### Films with (010) faces that contain germanium and their work function and mean nearest-neighbour distance

The table lists the work function and mean nearest-neighbour distance of 18 films with (010) faces that contain germanium. All values were calculated with PBE in Quantum ESPRESSO 7.5.

```json
[
  {"crystal": "Ge3Pb3Se2O10(010)", "crystal structure": "–", "film": "10 Å, Se at the surface", "work function (eV)": 5.853, "mean nearest-neighbour distance (Å)": 2.04},
  {"crystal": "PdPt4Si2Ge(010)", "crystal structure": "–", "film": "12 Å, Pd at the surface", "work function (eV)": 4.756, "mean nearest-neighbour distance (Å)": 2.39},
  {"crystal": "W2Si2GeC(010)", "crystal structure": "–", "film": "8 Å, C at the surface", "work function (eV)": 4.732, "mean nearest-neighbour distance (Å)": 2.30},
  {"crystal": "CoCuSiGe(010)", "crystal structure": "Pmn2_1", "film": "11.3 Å", "work function (eV)": 4.727, "mean nearest-neighbour distance (Å)": 2.34},
  {"crystal": "NiPtGe2(010)", "crystal structure": "Pmc2_1", "film": "18.2 Å", "work function (eV)": 4.707, "mean nearest-neighbour distance (Å)": 2.42},
  {"crystal": "NiPtSiGe(010)", "crystal structure": "P2_1/m", "film": "7.1 Å", "work function (eV)": 4.694, "mean nearest-neighbour distance (Å)": 2.32},
  {"crystal": "Ni2SiGe(010)", "crystal structure": "Pmn2_1", "film": "16.0 Å", "work function (eV)": 4.644, "mean nearest-neighbour distance (Å)": 2.33},
  {"crystal": "Pt2SiGe(010)", "crystal structure": "–", "film": "12 Å, Ge at the surface", "work function (eV)": 4.622, "mean nearest-neighbour distance (Å)": 2.42},
  {"crystal": "NbIrGe(010)", "crystal structure": "Pnma", "film": "7.8 Å", "work function (eV)": 4.584, "mean nearest-neighbour distance (Å)": 2.52},
  {"crystal": "TiNiGe(010)", "crystal structure": "Pnma", "film": "5.6 Å", "work function (eV)": 4.508, "mean nearest-neighbour distance (Å)": 2.42},
  {"crystal": "MoSiGe(010)", "crystal structure": "P2_1/m", "film": "3.4 Å", "work function (eV)": 4.508, "mean nearest-neighbour distance (Å)": 2.47},
  {"crystal": "NiGe(010)", "crystal structure": "Pnma", "film": "5.2 Å", "work function (eV)": 4.443, "mean nearest-neighbour distance (Å)": 2.33},
  {"crystal": "Pt4Si2GeSn(010)", "crystal structure": "–", "film": "12 Å, Sn at the surface", "work function (eV)": 4.399, "mean nearest-neighbour distance (Å)": 2.44},
  {"crystal": "W2Si3Ge(010)", "crystal structure": "Amm2", "film": "6.9 Å", "work function (eV)": 4.364, "mean nearest-neighbour distance (Å)": 2.54},
  {"crystal": "WMoSi2Ge2(010)", "crystal structure": "–", "film": "8 Å, Ge at the surface", "work function (eV)": 4.357, "mean nearest-neighbour distance (Å)": 2.62},
  {"crystal": "WSiGe(010)", "crystal structure": "Cmcm", "film": "12.1 Å", "work function (eV)": 4.290, "mean nearest-neighbour distance (Å)": 2.61},
  {"crystal": "NiPdSiGe(010)", "crystal structure": "Pmc2_1", "film": "6.1 Å", "work function (eV)": 4.216, "mean nearest-neighbour distance (Å)": 2.37},
  {"crystal": "Pt4Si2GePb(010)", "crystal structure": "–", "film": "12 Å, Pb at the surface", "work function (eV)": 4.060, "mean nearest-neighbour distance (Å)": 2.45}
]
```

Of all entries, WMoSi2Ge2(010) has the largest mean nearest-neighbour distance: 2.62 Å. At the other end is Ge3Pb3Se2O10(010), with 2.04 Å. As a rule, the work function is smaller where the mean nearest-neighbour distance is larger. The rule is not strict. Not every pair fits. For NbIrGe(010) the mean nearest-neighbour distance is 2.52 Å and the work function is 4.584 eV. For NiPdSiGe(010) they are 2.37 Å and 4.216 eV. The work function of NbIrGe(010) is larger, although its mean nearest-neighbour distance is larger.